Calculated formation energy and density of states near the Fermi level of crystals of two elements

We calculate the formation energy and density of states near the Fermi level of 14 crystals of two elements with vdW-DF-C09, using SIESTA 5.4.2, and collect the results in the table below. The mean atomic mass follows from the formula alone and is not a result of the calculations.

```
crystal,structure,formation energy (eV/atom),mean atomic mass (u),DOS within 0.2 eV of the Fermi level (states/eV per atom)
RhO2,rutile,-1.05,45.0,0.61
InRh,CsCl type,-0.39,108.9,0.58
Ti5Ru3,P4/mmm,-0.62,67.8,0.70
NiS,NiAs type,-0.52,45.4,0.64
LaTe3,Cmcm,-1.10,130.4,0.27
TaSe4,P4/mcc,-0.53,99.4,0.26
NiSi,P2_13,-0.46,43.4,0.33
BiSe,rock salt,-0.20,144.0,0.74
TiN,rock salt,-2.27,30.9,0.40
BiSe,P2_1/c,-0.21,144.0,0.38
LaGa2,Imma,-0.67,92.8,0.61
ZrRh,CsCl type,-0.78,97.1,0.93
Li3In2,R-3m,-0.32,50.1,0.21
TiSi,rock salt,-0.48,38.0,0.29
```

The highest density of states near the Fermi level belongs to ZrRh, with 0.93 states/eV per atom. At the other end, the density of states near the Fermi level of Li3In2 is lowest, with 0.21 states/eV per atom. Across the table, the mean atomic mass does not follow the density of states near the Fermi level in any clear way. Separating the 3 crystals that contain rhodium from the rest gives mean values of density of states near the Fermi level of 0.71 states/eV per atom and 0.44 states/eV per atom, respectively.